**Crystals of three elements: elastic constant C11, elastic constant C13 and volume per atom**

Below are elastic constant C11, elastic constant C13 and volume per atom of 8 crystals of three elements, calculated with PBEsol using VASP 6.6.1.

| crystal | structure | C11 (GPa) | C13 (GPa) | volume per atom (Å³) |
|---|---|---|---|---|
| LiBiCl6 | R-3 | 22.04 | 12.6 | 24.54 |
| MgCdSe2 | P-6m2 | 76.59 | 33.7 | 25.82 |
| CaCdO2 | P-4m2 | 136.08 | 85.0 | 16.65 |
| Al4GaP5 | I-4 | 139.60 | 65.3 | 20.40 |
| B2TeC | I-42d | 342.79 | 110.6 | 11.33 |
| VMoC | R3m | 450.69 | 165.7 | 11.50 |
| WMoB2 | I-4m2 | 589.06 | 219.5 | 10.23 |
| Ir3Ru3W2 | P-6m2 | 677.38 | 201.0 | 14.07 |

The elastic constant C13 and the elastic constant C11 tend to move together: higher elastic constant C13, higher elastic constant C11. Compare CaCdO2 and Al4GaP5: the elastic constant C13 of CaCdO2 is higher (85.0 GPa against 65.3 GPa), while its elastic constant C11 is lower (136.08 GPa against 139.60 GPa).